Here we look at 20 crystals of three elements. For each one, MS2 calculations in VASP 6.6.1 gave the density, volume per atom and minimum direct gap shown in the table.

```
crystal           density (g/cm³)  volume per atom (Å³)  minimum direct gap (eV)
AlInP2 (R3m)                  3.7                  22.9                    2.100
TiGeO3 (P4mm)                 4.6                  12.2                    2.940
ScGaO3 (R3c)                  5.1                  10.7                    4.128
CsYS2 (R-3m)                  4.1                  29.0                    3.075
ZrHfO4 (I4_1/a)               8.3                  11.1                    4.690
LaScO3 (R-3c)                 5.8                  13.3                    4.555
MgSiO3 (Imm2)                 3.9                   8.6                    5.135
LaLuO3 (R-3c)                 8.2                  14.6                    4.177
In2AsP (R3m)                  5.2                  27.0                    0.408
CaCN2 (R-3m)                  2.3                  14.5                    4.551
AlInP2 (P3m1)                 3.7                  22.9                    2.052
Ta2ZnO6 (C2/m)                7.9                  12.2                    4.163
CsBiS2 (R-3m)                 5.5                  30.5                    1.897
LiNbO3 (R3c)                  4.6                  10.7                    3.633
CaAs2C (R-3m)                 2.8                  30.2                    0.921
Cd3Hg2S5 (I-4m2)              5.8                  25.7                    0.607
Al5AgTe8 (F-43m)              5.4                  27.6                    0.600
HfGeO4 (I-4m2)                7.1                  12.3                    3.612
Li6MgI8 (Fm-3m)               4.2                  28.3                    4.079
HfSnO4 (I4_1/a)               9.0                  11.1                    3.505
```

Start with the extremes: the volume per atom is largest for CsBiS2, at 30.5 Å³, and smallest for MgSiO3, at 8.6 Å³. There is a clear tendency in the table. Crystals whose volume per atom is larger usually have a minimum direct gap that is smaller.

An exception is LaScO3: its volume per atom is larger than that of LiNbO3 (13.3 Å³ against 10.7 Å³), yet its minimum direct gap is larger (4.555 eV against 3.633 eV). Averaged over the 10 crystals that contain oxygen, the volume per atom is 11.7 Å³. The remaining crystals average 25.9 Å³.